**Calculated elastic constant C13, formation energy and Debye temperature for crystals that contain boron**

For 6 crystals that contain boron, the table gives the elastic constant C13, formation energy and Debye temperature as calculated with PET-OMat-S. The calculations were run in UPET.

\begin{tabular}{lrrrr}
\hline
crystal & structure & C13 (GPa) & formation energy (eV/atom) & elastic Debye temperature (K) \\
\hline
Mg3BN3 & P4/mmm & 56.55 & -0.87 & 664.0 \\
MnCoB2 & I-4m2 & 178.88 & -0.44 & 751.3 \\
B4SbAsP2 & R3m & 42.49 & -0.01 & 678.6 \\
B6Sb5P & P3m1 & 37.86 & 0.33 & 491.6 \\
InB3P4 & P-4m2 & 84.68 & -0.13 & 564.5 \\
B6Sb5As & P3m1 & 34.72 & 0.35 & 477.3 \\
\hline
\end{tabular}

Looking down the columns, the crystals with the higher elastic constant C13 usually have the lower formation energy. This does not hold for MnCoB2 and Mg3BN3. Although MnCoB2 has a higher elastic constant C13, 178.88 GPa against 56.55 GPa, its formation energy of −0.44 eV/atom is higher than the −0.87 eV/atom of Mg3BN3. B6Sb5As has the highest formation energy in the table, 0.35 eV/atom, and Mg3BN3 the lowest, −0.87 eV/atom. Taking the 3 crystals that contain antimony on their own, their formation energy averages 0.22 eV/atom, against −0.48 eV/atom for the rest.